**Distance to the site's neighbours and change in volume per atom in point defects in crystals that contain selenium**

The table lists the distance to the site's neighbours and change in volume per atom of 17 point defects in crystals that contain selenium, all calculated with PET-OMat-S+D3(BJ) in UPET 0.3.1.

```
crystal     crystal structure                                                                defect  mean distance to neighbours (Å)  change in volume (%)
HfSeS                    P3m1                                            Sb-doped, cell of 36 atoms                             2.90                  1.09
ZrHfTeSeS2                 Pm                                            Cl-doped, cell of 24 atoms                             2.68                 −0.20
SnSeS                  P2_1/m                                                                25% Al                             2.53                 −8.09
InBi3Se3S3                 Cm                                            Cl-doped, cell of 30 atoms                             3.13                  0.39
Ga4TeSe2S                P3m1                                             N-doped, cell of 32 atoms                             1.96                 −2.98
Zn3Te2Se                I-4m2                                            Sb-doped, cell of 30 atoms                             2.55                  0.15
ZrHf3Se3S5                 Cm                                            Sc-doped, cell of 24 atoms                             2.61                 −0.27
W4Se7S                     Pm                                                              7.14% Bi                             2.85                  2.09
ZrHfSeS3                 P3m1                                             P-doped, cell of 24 atoms                             2.57                 −0.56
WSe2                 P6_3/mmc   V-doped, −4.5% biaxial strain in the (0001) plane, cell of 24 atoms                             2.47                 −0.58
Ga2In2Se3S               P3m1                                            As-doped, cell of 32 atoms                             2.48                  0.01
In2SeS                 Pmn2_1                                                               12.5% N                             2.14                 −1.10
GaIn3TeSe3               P3m1                                            As-doped, cell of 32 atoms                             2.50                 −0.57
Ga8Se7S                  P3m1                                                              14.3% As                             2.49                 −0.88
MoSeS                   P-6m2                                                                 25% P                             2.43                 −1.27
SrMgSe2                  R-3m  Rb-doped, −1.5% biaxial strain in the (0001) plane, cell of 28 atoms                             3.16                  1.22
Cd4Te3Se                 P3m1                                                              16.7% Sb                             2.81                 −0.43
```

The distance to the site's neighbours and the change in volume per atom mostly go up together in this table. SnSeS with 25% Al and V-doped WSe2 break the tendency. The distance to the site's neighbours is larger for SnSeS with 25% Al (2.53 Å, against 2.47 Å), while the change in volume per atom is smaller for SnSeS with 25% Al (−8.09 %, against −0.58 %).